The table lists the volume per atom, density and band gap of 15 crystals that contain magnesium, calculated with AM05 in VASP 6.6.1. Unlike the other columns, the mean atomic mass comes directly from the formula.

\begin{tabular}{lrrrrr}
\hline
crystal & structure & volume per atom (Å³) & density (g/cm³) & mean atomic mass (u) & band gap (eV) \\
\hline
MgZnSe2 & P4/mmm & 19.368 & 5.308 & 61.91 & 0.00 \\
Li2MgHg & P4/mmm & 18.570 & 5.338 & 59.69 & 0.00 \\
YMg & CsCl type & 26.780 & 3.510 & 56.61 & 0.00 \\
LiMgSn & half-Heusler & 21.651 & 3.834 & 49.98 & 0.00 \\
MgCuSb & half-Heusler & 19.558 & 5.932 & 69.87 & 0.00 \\
MgZnSe2 & Imma & 19.380 & 5.304 & 61.91 & 0.00 \\
Mg3Pd3As4 & P-43m & 20.852 & 5.510 & 69.19 & 0.00 \\
MgHgSe2 & P3m1 & 27.869 & 5.703 & 95.71 & 0.30 \\
MgSiP2 & I-42d & 20.778 & 2.284 & 28.58 & 1.22 \\
Mg2Zn3CdO6 & P31m & 12.563 & 4.992 & 37.76 & 1.29 \\
SrMgS2 & P4/mmm & 22.901 & 3.191 & 44.01 & 1.62 \\
MgZnSe2 & P3m1 & 24.502 & 4.196 & 61.91 & 1.64 \\
MgO & rock salt & 9.364 & 3.574 & 20.15 & 4.69 \\
CaMg3F8 & Pm-3m & 10.938 & 3.352 & 22.08 & 6.31 \\
MgF2 & fluorite & 10.073 & 3.424 & 20.77 & 6.39 \\
\hline
\end{tabular}

On the whole, the mean atomic mass is lower where the band gap is larger. Compare MgHgSe2 with MgZnSe2 (P4/mmm): the band gap is 0.30 eV and 0.00 eV respectively, so MgHgSe2 has the larger band gap, yet its mean atomic mass is higher (95.71 u against 61.91 u).